# Computed densities of states near the Fermi level for crystals of space group Fm-3m

The table lists the densities of states near the Fermi level of 11 crystals of space group Fm-3m, calculated with PBEsol in VASP. The crystal structures were relaxed beforehand with PBE. The mean atomic mass is not a calculated result but follows from the chemical formula.

```
crystal    mean atomic mass (u)  DOS within 0.2 eV of the Fermi level (states/eV per atom)
Sr2CoH6                    26.7                                                       0.18
Y2AlRuO6                   40.2                                                       0.39
Ca2LiOsO6                  37.3                                                       0.42
Y2TiAlO6                   34.9                                                       0.43
KHf2AlO6                   51.9                                                       0.47
MnFeNi6                    57.9                                                       0.78
MnFePd6                    93.7                                                       0.85
MnFePt6                   160.2                                                       0.92
FeNi6Pt                    75.4                                                       1.20
TaNb3                     114.9                                                       1.44
MnFeCo6                    58.0                                                       1.51
```

At the extremes of density of states near the Fermi level lie MnFeCo6, with 1.51 states/eV per atom, and Sr2CoH6, with 0.18 states/eV per atom. In most cases, the density of states near the Fermi level is higher where the mean atomic mass is higher. Compared with MnFeCo6, MnFePt6 has a higher mean atomic mass, 160.2 u against 58.0 u, and nevertheless a lower density of states near the Fermi level, 0.92 states/eV per atom against 1.51 states/eV per atom. A mean density of states near the Fermi level of 0.43 states/eV per atom is found for the 4 crystals that contain oxygen, against 0.98 states/eV per atom for all others. With similar mean atomic masses of 57.9 u and 58.0 u, MnFeNi6 and MnFeCo6 still differ markedly in density of states near the Fermi level: 0.78 states/eV per atom against 1.51 states/eV per atom. The density of states near the Fermi level grows steadily as one element descends its group: MnFeNi6 0.78 states/eV per atom, MnFePd6 0.85 states/eV per atom, MnFePt6 0.92 states/eV per atom.